The unnamed code was used with r2SCAN+SOC to calculate the lattice parameter a and band gap of 10 crystals with the zinc-blende structure. The table gives the results.

```
crystal	a (Å)	band gap (eV)
CdTe	6.5579	0.904
InSb	6.5563	0.000
HgSe	6.1612	0.000
ZnTe	6.1152	1.516
InAs	6.1082	0.000
InP	5.9048	1.008
GaAs	5.6665	0.857
InN	4.9982	0.000
WN	4.6382	0.000
GeC	4.5677	1.886
```

Sorting by the lattice parameter a does not sort the band gap in any clear way. Compare ZnTe and InAs. Their lattice parameter a is close, at 6.1152 Å and 6.1082 Å. Their band gap is far apart, at 1.516 eV and 0.000 eV.